### Exercise: mean nearest-neighbour distance, maximum zone-centre phonon frequency without LO shift and formation energy of crystals that contain carbon

The table lists 10 crystals that contain carbon together with their mean nearest-neighbour distance, maximum zone-centre phonon frequency without LO shift and formation energy. All values were calculated with PET-MAD-S 1.6 in UPET.

```
crystal            mean nearest-neighbour distance (Å)  max. phonon at Γ, no LO shift (cm⁻¹)  formation energy (eV/atom)
Li3AuB4C4 (P2/m)                                 1.830                               1111.22                       -0.22
Ta8CN7 (Pm)                                      2.009                                722.16                       -0.87
Cu6SeC (P-6m2)                                   2.162                                707.03                        0.54
Nb2W2CN3 (P3m1)                                  2.175                                690.23                       -0.68
TaNbCN (P4/mmm)                                  2.222                                519.85                       -0.90
Ta2Nb3C2N3 (Amm2)                                2.233                                603.51                       -1.01
Hf8C5 (R-3m)                                     2.267                                639.43                       -0.89
Zr6CN5 (P-3m1)                                   2.298                                555.97                       -1.85
Ag6SeC (P-6m2)                                   2.457                                510.63                        0.65
Ge2Pb9C (P3m1)                                   2.706                                445.39                        0.53
```

- The mean nearest-neighbour distance ranges from 1.830 Å for Li3AuB4C4 to 2.706 Å for Ge2Pb9C. So Ge2Pb9C has the largest value, and Li3AuB4C4 has the smallest.
- The mean nearest-neighbour distance and the maximum zone-centre phonon frequency without LO shift are roughly opposed here. A larger mean nearest-neighbour distance generally comes with a lower maximum zone-centre phonon frequency without LO shift.
- An exception to the trend: Hf8C5 has a larger mean nearest-neighbour distance than TaNbCN (2.267 Å against 2.222 Å), but a higher maximum zone-centre phonon frequency without LO shift (639.43 cm⁻¹ against 519.85 cm⁻¹).